The density of states near the Fermi level and Fermi velocity of 17 crystals of two elements were calculated with revPBE, using Quantum ESPRESSO, and are collected in the table. Before these calculations, the structures were relaxed with PBEsol.

| crystal | DOS within 0.2 eV of the Fermi level (states/eV per atom) | mean Fermi velocity (×10⁵ m/s) |
|---|---|---|
| PdRh (P4/mmm) | 1.7 | 3.59 |
| AuPt3 (Cmmm) | 1.1 | 3.97 |
| Sc2V (P-6m2) | 1.0 | 2.71 |
| Hf2V (P-6m2) | 1.0 | 2.75 |
| WN (zinc blende) | 0.9 | 4.65 |
| ReMo2 (Fmmm) | 0.9 | 6.54 |
| InW3 (Fm-3m) | 0.8 | 4.03 |
| TaW (P2_1/m) | 0.8 | 5.57 |
| TiAl (C2/m) | 0.6 | 3.36 |
| InSn3 (Fm-3m) | 0.6 | 10.68 |
| AlW (Imma) | 0.6 | 5.29 |
| WMo (P2_1/m) | 0.5 | 7.39 |
| InSn (CsCl type) | 0.5 | 13.41 |
| WN (WC type) | 0.5 | 7.11 |
| InSn (R-3m) | 0.5 | 13.35 |
| AuSn (NiAs type) | 0.3 | 11.54 |
| MgAg3 (Cu3Au type) | 0.3 | 12.72 |

- At 13.41 ×10⁵ m/s, the Fermi velocity of InSn (CsCl type) is the highest in the table. That of Sc2V, 2.71 ×10⁵ m/s, is the lowest.
- On the whole, the density of states near the Fermi level is lower where the Fermi velocity is higher.
- Compare ReMo2 with TiAl: the Fermi velocity is 6.54 ×10⁵ m/s and 3.36 ×10⁵ m/s respectively, so ReMo2 has the higher Fermi velocity, yet its density of states near the Fermi level is higher (0.9 states/eV per atom against 0.6 states/eV per atom).
- Crystals that contain tin (4 of them) have an average Fermi velocity of 12.24 ×10⁵ m/s, and the others one of 5.36 ×10⁵ m/s.